The table lists the bulk modulus and elastic constant C11 of 15 crystals of two elements, calculated with PET-OMAD-S in UPET.

| crystal | bulk modulus (GPa) | C11 (GPa) |
|---|---|---|
| BaS (rock salt) | 44.79 | 100.15 |
| TaGe (rock salt) | 145.44 | 336.77 |
| NbGe2 (I4/mmm) | 138.21 | 205.80 |
| Si5Sn (P3m1) | 75.46 | 132.32 |
| CuS2 (Pa-3) | 92.13 | 117.02 |
| CdF2 (fluorite) | 105.88 | 175.19 |
| MgO (zinc blende) | 118.34 | 151.84 |
| Rh2O3 (R-3c) | 248.79 | 374.65 |
| Nb3Al (Pm-3n) | 138.83 | 218.40 |
| Sc2Se3 (R-3c) | 66.94 | 98.87 |
| SiSn7 (P3m1) | 43.15 | 69.09 |
| Ge11Pb3 (R3m) | 49.92 | 80.98 |
| LaMg3 (Fm-3m) | 34.56 | 45.56 |
| Nb3Au (Pm-3n) | 178.23 | 306.75 |
| Ge7Pb (P3m1) | 54.51 | 92.42 |

Crystals with a higher elastic constant C11 tend to have a higher bulk modulus as well. Compare BaS and Ge7Pb: elastic constant C11 100.15 GPa and 92.42 GPa, bulk modulus 44.79 GPa and 54.51 GPa. Despite the higher elastic constant C11, BaS has the lower bulk modulus. Averaged over the 3 crystals that contain niobium, the bulk modulus is 151.76 GPa, against 89.99 GPa for the rest. Rh2O3 has the highest bulk modulus in the table (248.79 GPa), and LaMg3 has the lowest bulk modulus (34.56 GPa).